**Calculated values: minimum direct gap and ionisation energy of films with (11-20) faces**

Listed here are the minimum direct gap and ionisation energy of 12 films with (11-20) faces. Each value was computed with vdW-DF-cx in SIESTA 5.4.2. The crystal structures used here were relaxed beforehand with PBEsol.

```
crystal,crystal structure,film,minimum direct gap (eV),ionisation energy (eV)
Li2NbBiO6(11-20),R-3,10.4 Å,0.9,7.09
LiNbO3(11-20),R3c,5.1 Å,3.5,6.25
LiAlS2(11-20),R3m,5.6 Å,1.9,6.07
InN(11-20),wurtzite,3.5 Å,1.5,5.43
Al2Ga3SbAs4(11-20),R3m,4.1 Å,1.8,5.20
In5SbP4(11-20),R3m,4.2 Å,1.9,5.14
Ga2PN(11-20),R3m,5.3 Å,0.7,5.08
GaInSbAs(11-20),P3m1,8.6 Å,1.2,4.84
GaBSbN(11-20),P3m1,3.4 Å,1.5,4.66
SnPbSeS(11-20),R3m,4.2 Å,1.5,4.63
GaInSb2(11-20),R3m,8.9 Å,1.0,4.51
Y2SO2(11-20),P-3m1,5.6 Å,2.1,3.93
```

The ionisation energy does not follow the minimum direct gap in any clear way.